# Table of ionisation energy and minimum direct gap for films with (100) faces

Calculated values of ionisation energy and minimum direct gap are given below for 9 films with (100) faces. All calculations were performed with PBEsol in VASP.

<table>
<tr><th>crystal</th><th>crystal structure</th><th>film</th><th>ionisation energy (eV)</th><th>minimum direct gap (eV)</th></tr>
<tr><td>HfO2(100)</td><td>rutile</td><td>4.8 Å</td><td>7.67</td><td>4.498</td></tr>
<tr><td>HfGeO4(100)</td><td>I-4m2</td><td>7.7 Å</td><td>6.69</td><td>3.064</td></tr>
<tr><td>SiO2(100)</td><td>P4_12_12</td><td>10.0 Å</td><td>7.52</td><td>2.222</td></tr>
<tr><td>TiO2(100)</td><td>P4_2/mnm</td><td>11.5 Å</td><td>7.63</td><td>2.078</td></tr>
<tr><td>Al6AsP4N(100)</td><td>–</td><td>8 Å, N at the surface</td><td>5.30</td><td>1.528</td></tr>
<tr><td>AlGaInN3(100)</td><td>P2_1</td><td>14.7 Å</td><td>5.61</td><td>1.460</td></tr>
<tr><td>BaCu2PbO3(100)</td><td>–</td><td>13 Å, Pb at the surface</td><td>4.44</td><td>0.955</td></tr>
<tr><td>Hg5SeS4(100)</td><td>I-4m2</td><td>6.3 Å</td><td>5.43</td><td>0.757</td></tr>
<tr><td>GaCuO2(100)</td><td>Pna2_1</td><td>10.7 Å</td><td>5.05</td><td>0.371</td></tr>
</table>

At the top of the range in ionisation energy stands HfO2(100) with 7.67 eV. At the bottom stands BaCu2PbO3(100) with 4.44 eV. Crystals with a larger minimum direct gap mostly have a higher ionisation energy as well. One exception is given by HfGeO4(100) and TiO2(100), with values of minimum direct gap of 3.064 eV and 2.078 eV and values of ionisation energy of 6.69 eV and 7.63 eV. Here the crystal with the larger minimum direct gap, HfGeO4(100), has the lower ionisation energy.